## Elemental crystals: product of resistivity and mean free path and density

Below are 9 elemental crystals. Their product of resistivity and mean free path and density were calculated with rev-vdW-DF2. The program was VASP.

\begin{tabular}{lrrr}
\hline
crystal & structure & resistivity × mean free path (×10⁻¹⁶ Ω m²) & density (g/cm³) \\
\hline
Hf & fcc & 5.95 & 13.560 \\
Li & bcc & 9.48 & 0.565 \\
Pt & fcc & 3.53 & 21.036 \\
Mo & bcc & 5.90 & 10.246 \\
Ta & bcc & 4.18 & 16.731 \\
Zn & hcp & 9.26 & 7.337 \\
Ag & hcp & 8.41 & 10.383 \\
W & bcc & 7.95 & 19.302 \\
Ir & fcc & 3.72 & 22.189 \\
\hline
\end{tabular}

Crystals with a higher density mostly have a smaller product of resistivity and mean free path. The tendency does not hold for W and Mo. The density of W is 19.302 g/cm³, that of Mo is 10.246 g/cm³. The product of resistivity and mean free path of W is 7.95 ×10⁻¹⁶ Ω m², that of Mo is 5.90 ×10⁻¹⁶ Ω m², so it is larger for W. A similar density does not mean a similar product of resistivity and mean free path. Mo and Ag show this. Their densities are 10.246 g/cm³ and 10.383 g/cm³, their products of resistivity and mean free path 5.90 ×10⁻¹⁶ Ω m² and 8.41 ×10⁻¹⁶ Ω m².